The following table gives outward shift of the neighbours and defect formation energy for 10 tungsten vacancies in crystals that contain selenium. These are calculated values, obtained with the unnamed code at the rVV10 level.

```
crystal     crystal structure                                                    defect  mean outward shift of neighbours (Å)  defect formation energy (eV)
W2Mo2Te7Se                 Pm  W vacancy (next to 2 Se, 4 Te and 2 W), cell of 23 atoms                                 0.045                           1.6
WMoSe2S2                 P3m1                 W vacancy (next to 6 S), cell of 35 atoms                                 0.035                           4.8
NbWSe4                  P-6m2                               W vacancy, cell of 23 atoms                                 0.028                           3.9
WTeSe                      Cm       W vacancy (next to 2 Se and 4 Te), cell of 23 atoms                                 0.025                           2.1
NbW3Se8                 P-6m2                 W vacancy (site 2 of 2), cell of 35 atoms                                 0.014                           4.2
W4Se7S                     Pm                 W vacancy (site 2 of 4), cell of 23 atoms                                 0.009                           4.1
WSe2                 P6_3/mmc                               W vacancy, cell of 23 atoms                                 0.004                           4.1
W2Se3S                   P3m1                W vacancy (next to 6 Se), cell of 23 atoms                                -0.015                           4.1
WMoTe2Se2                P3m1                 W vacancy (site 1 of 2), cell of 35 atoms                                -0.018                           2.6
W4Te7Se                    Cm                 W vacancy (site 2 of 4), cell of 23 atoms                                -0.059                           1.9
```

The outward shift of the neighbours ranges from -0.059 Å for the W vacancy in W4Te7Se to 0.045 Å for the W vacancy in W2Mo2Te7Se. The defect formation energy shows no clear dependence on the outward shift of the neighbours in these results.